The table lists the elastic constant C13 and shear modulus of 19 crystals of three elements, calculated with PET-MAD-S 1.6 in UPET 0.3.1.

```
crystal             C13 (GPa)  shear modulus (GPa)
V6CN2 (P312)            182.2                  127
Hf4AlN3 (P6_3/mmc)      121.0                  121
ZrTaB2 (R-3m)           114.5                  119
Ta2Al5Cu (P4/mmm)        65.0                  111
Nb5C2N3 (R-3m)          219.7                   98
ZrGeO4 (I4_1/a)         132.4                   96
LaB2C2 (P4/mbm)          43.6                   95
Si4SnC3 (P3m1)           70.9                   93
YFe2Si2 (I4/mmm)         88.7                   74
Al2GaF9 (P-3m1)          97.3                   73
Hf2SN2 (P6_3/mmc)        93.3                   62
Li8SnO6 (P6_3cm)         44.9                   43
ZnCN2 (R-3m)             84.9                   37
LaAl3Pd (I4mm)           64.2                   36
AlInAs2 (R3m)            35.1                   31
LaPtSb (P-6m2)           42.4                   28
Al3GaSb4 (P-4m2)         38.7                   27
LiSn2As2 (R-3m)          17.1                   19
MgHgS2 (R3m)             39.3                   16
```

Looking across the table, shear modulus and elastic constant C13 mostly move together, a higher shear modulus usually meaning a higher elastic constant C13. Compare Ta2Al5Cu and Al2GaF9: Ta2Al5Cu has the higher shear modulus, 111 GPa against 73 GPa, yet its elastic constant C13 of 65.0 GPa is lower than the 97.3 GPa found for Al2GaF9. Likewise, the elastic constant C13 of LaB2C2 is lower than that of ZnCN2 (43.6 GPa against 84.9 GPa), even though LaB2C2 has the higher shear modulus, 95 GPa compared with 37 GPa. Averaged over the 5 entries that contain nitrogen, the elastic constant C13 is 140.2 GPa. For the rest it is 63.9 GPa.